**Density and mean nearest-neighbour distance computed for a set of elemental crystals**

The values of density and mean nearest-neighbour distance shown here for 12 elemental crystals were obtained from calculations with WC, run in GPAW.

```
crystal        density (g/cm³)  mean nearest-neighbour distance (Å)
Au (bcc)                 18.70                                2.832
Ge (Ia-3)                 5.74                                2.462
Sn (Ia-3)                 6.32                                2.845
Si (Pm-3m)                2.91                                2.521
Ag (bcc)                 10.62                                2.798
Ge (Pm-3m)                6.30                                2.675
Au (fcc)                 18.79                                2.909
Sb (I4_1/amd)             7.19                                3.099
Sb (R-3m)                 6.78                                2.924
Bi (R-3m)                10.08                                3.082
Te (Pm-3m)                6.79                                3.149
Sr (fcc)                  2.80                                4.189
```

No clear connection between density and mean nearest-neighbour distance can be seen among these crystals.